Crystals of space group I4/mcm: mean nearest-neighbour distance and effective electron mass

The table below lists mean nearest-neighbour distance and effective electron mass for 15 crystals of space group I4/mcm. All values are calculated, using r2SCAN in the unnamed code.

```
crystal  mean nearest-neighbour distance (Å)  electron mass (mₑ)
InAgS2                                  2.64                 0.1
AlBiO3                                  2.01                 0.2
AlInO3                                  1.93                 0.2
GaBiO3                                  2.06                 0.3
MgPbS2                                  2.65                 0.3
ScBiO3                                  2.14                 0.3
CsInS2                                  2.75                 0.3
MgHfO3                                  2.10                 0.4
HgPbS2                                  2.75                 0.4
LuScO3                                  2.08                 0.4
InTlS2                                  2.71                 0.4
Ba3SnO5                                 2.30                 0.5
SrTiO3                                  2.10                 0.6
LaScO3                                  2.15                 0.8
ScAlO3                                  1.91                 1.2
```

Sorting by effective electron mass doesn't put the mean nearest-neighbour distances in any clear order.